## Calculated distance to the site's neighbours, substitution energy and change in volume per atom for point defects in crystals that contain gallium

Below are distance to the site's neighbours, substitution energy and change in volume per atom of 11 point defects in crystals that contain gallium. We calculated them with UPET at the PET-MAD-S 1.6 level.

| crystal | crystal structure | defect | mean distance to neighbours (Å) | substitution energy (eV) | change in volume (%) |
|---|---|---|---|---|---|
| Al2Ga3As2P3 | R3m | Zn-doped, cell of 30 atoms | 2.401 | 0.620 | -0.185 |
| Al2Ga4SbAs5 | Pm | Ge-doped, cell of 48 atoms | 2.405 | 0.707 | -1.038 |
| GaInSbAs | R3m | Be-doped, cell of 28 atoms | 2.421 | 0.584 | -2.590 |
| Be4GaRe | F-43m | Al-doped, cell of 24 atoms | 2.586 | -0.763 | -0.282 |
| GaIn2SbAs2 | P3m1 | Mg-doped, cell of 24 atoms | 2.624 | -0.298 | -0.871 |
| AlGa4Sb5 | R3m | Se-doped, cell of 30 atoms | 2.641 | -0.152 | -0.437 |
| GaAs | NiAs type | Zn-doped, cell of 36 atoms | 2.656 | 0.188 | -0.191 |
| Ga4InAs5 | R3m | Sb-doped, cell of 30 atoms | 2.683 | 0.800 | 1.561 |
| YTi2Ga4 | I4/mmm | Al-doped, cell of 28 atoms | 2.792 | 0.191 | 0.169 |
| Ga7Te10 | R32 | Cl-doped, cell of 34 atoms | 2.864 | -0.810 | 0.806 |
| Hf2GaSb3 | P-4m2 | Zn-doped, cell of 24 atoms | 2.887 | 0.288 | -0.025 |

Crystals with a larger distance to the site's neighbours mostly have a larger change in volume per atom as well. The tendency does not hold for Mg-doped GaIn2SbAs2 compared with Zn-doped Al2Ga3As2P3. Mg-doped GaIn2SbAs2 has the larger distance to the site's neighbours, 2.624 Å against 2.401 Å. Its change in volume per atom of -0.871 % is still smaller than the -0.185 % of Zn-doped Al2Ga3As2P3.

Likewise, Zn-doped Hf2GaSb3 and Sb-doped Ga4InAs5 do not follow the tendency. The distance to the site's neighbours is larger for Zn-doped Hf2GaSb3 (2.887 Å) than for Sb-doped Ga4InAs5 (2.683 Å). The change in volume per atom of Zn-doped Hf2GaSb3 is nonetheless smaller (-0.025 % vs. 1.561 %). Averaged over the 6 crystals that contain arsenic, the distance to the site's neighbours is 2.532 Å. For the rest it is 2.754 Å.

The defects are neutral. Their energies are for atoms exchanged with the pure elements.